# Net spin moment per atom and band gap on the k-point mesh for crystals that contain chromium

Calculated values (r2SCAN, VASP 6.6.1) of the net spin moment per atom and band gap on the k-point mesh are tabulated for 7 crystals that contain chromium. The crystal structures had been relaxed beforehand with PBE+U. A gap below 0.1 eV counts as zero.

\begin{tabular}{lrrr}
\hline
crystal & structure & net moment per atom (μB) & gap on the k-point mesh (eV) \\
\hline
Na2La2Cr3O10 & Immm & 0.35 & 0.00 \\
NaCrAlO4 & P2\_13 & 0.28 & 1.61 \\
SrCr2Si2O8 & P-3c1 & 0.00 & 1.55 \\
SrCrSbO4 & Pnma & 0.43 & 1.09 \\
CsV2CrO7 & P2/c & 0.27 & 1.54 \\
Rb2Cr4O7 & Cm & 0.92 & 0.40 \\
ZnCr3InO8 & P6\_3mc & 0.54 & 0.00 \\
\hline
\end{tabular}

A tendency is seen for the net spin moment per atom to be smaller in crystals whose band gap on the k-point mesh is larger. An exception is Rb2Cr4O7: its band gap on the k-point mesh is larger than that of Na2La2Cr3O10 (0.40 eV against 0.00 eV), yet its net spin moment per atom is larger (0.92 μB against 0.35 μB).

Calculations like these leave open whether all of the crystals can be made, and some of them exist only on paper.